For 13 crystals of space group R-3m that contain oxygen, the table gives the band gaps. These are calculated values, obtained with PBEsol in Quantum ESPRESSO. Before these calculations, the structures were relaxed with a different method, PBE. The mean atomic mass is fixed by the composition, so it is given here without any calculation.

| crystal | band gap (eV) | mean atomic mass (u) |
|---|---|---|
| CoPdO2 | 0.00 | 49.3 |
| HfNbO4 | 0.00 | 55.9 |
| Li7AgO4 | 2.15 | 18.4 |
| BeAg4O6 | 0.00 | 48.8 |
| SiGeO4 | 3.96 | 27.5 |
| Mg3ZnO4 | 3.07 | 25.3 |
| BeCu4O6 | 0.00 | 32.7 |
| Zr3Hf2O10 | 3.34 | 52.7 |
| BeAu4O6 | 0.36 | 81.2 |
| Li3VNi3O8 | 0.00 | 25.1 |
| NbGeO4 | 0.00 | 38.3 |
| CuCrO2 | 0.88 | 36.9 |
| La4HfTi3O14 | 2.94 | 50.1 |

Take Mg3ZnO4 and Li3VNi3O8: their mean atomic masses (25.3 u and 25.1 u) are close, while their band gaps (3.07 eV and 0.00 eV) are clearly apart. The mean atomic mass and the band gap do not appear to be related in any clear way here. The mean band gap is 0.12 eV for the 3 crystals that contain beryllium and 1.63 eV for all the others.